For 15 crystals that contain potassium, the band gaps were calculated with PBE0 using Quantum ESPRESSO and are given below. Before the present calculations, all structures had been relaxed using PBEsol. The column of mean atomic mass is taken from the formulae and does not depend on the calculations.

```
crystal          structure  mean atomic mass (u)  band gap (eV)
KLiH2S2              P-4m2                 18.70           4.89
KNO2                  Imm2                 21.28           5.18
KScO2                 R-3m                 29.01           6.14
KF               rock salt                 29.05           9.14
K2HBrO              P2_1/m                 35.02           5.95
KNbO3                 Amm2                 36.00           4.03
KCl              CsCl type                 37.27           7.32
KYO2                  R-3m                 40.00           6.38
RbK5Cl6               C2/m                 41.14           7.22
KCdF3     cubic perovskite                 41.70           5.70
K2BrCl              P4/mmm                 48.39           6.46
KBa2BrO6             Fm-3m                 48.97           4.09
KLaO2                 R-3m                 52.50           5.95
RbK5Br6               C2/m                 63.37           6.38
RbK5I6                C2/m                 86.86           5.67
```

The band gap ranges from 4.03 eV for KNbO3 to 9.14 eV for KF. Within this set, the band gap gives no clear indication of the mean atomic mass.

Averaged over the 7 crystals that contain oxygen, the band gap is 5.39 eV, compared with 6.60 eV for the rest of the table. Nearly equal band gap (5.70 eV for KCdF3, 5.67 eV for RbK5I6) does not imply similar mean atomic mass here, as the values of 41.70 u and 86.86 u show. A steady fall of the band gap is found along the series RbK5Cl6 7.22 eV, RbK5Br6 6.38 eV, RbK5I6 5.67 eV, where only one element changes down a group.